The density, formation energy and volume per atom of 8 crystals that contain tin have been calculated with PBE, using GPAW 26.7.0. The results are collected in the following table.

| crystal | structure | density (g/cm³) | formation energy (eV/atom) | volume per atom (Å³) |
|---|---|---|---|---|
| Sn2SeS | R-3m | 5.51 | -0.415 | 26.27 |
| Mg3Pt3Sn2 | Pmm2 | 10.22 | -0.513 | 18.19 |
| Ti6Sn2B | P-62m | 5.83 | -0.426 | 16.94 |
| PtSn2 | fluorite | 10.25 | -0.436 | 23.34 |
| Tl2SnAs2S6 | P-3 | 4.88 | -0.314 | 26.90 |
| Si4GeSnC4 | Cm | 4.38 | 0.209 | 13.34 |
| Sn2TeS3 | Ima2 | 4.77 | -0.277 | 26.74 |
| ZrCuSn2 | P4/nmm | 8.00 | -0.329 | 20.35 |

A tendency is seen for the density to fall as the formation energy rises: a higher formation energy mostly goes with a lower density. An exception is found in PtSn2 and Mg3Pt3Sn2: the formation energy of PtSn2 is higher (-0.436 eV/atom against -0.513 eV/atom), yet its density is higher (10.25 g/cm³ against 10.22 g/cm³). Of all entries, Si4GeSnC4 has the highest formation energy, at 0.209 eV/atom, while Mg3Pt3Sn2 has the lowest, at -0.513 eV/atom.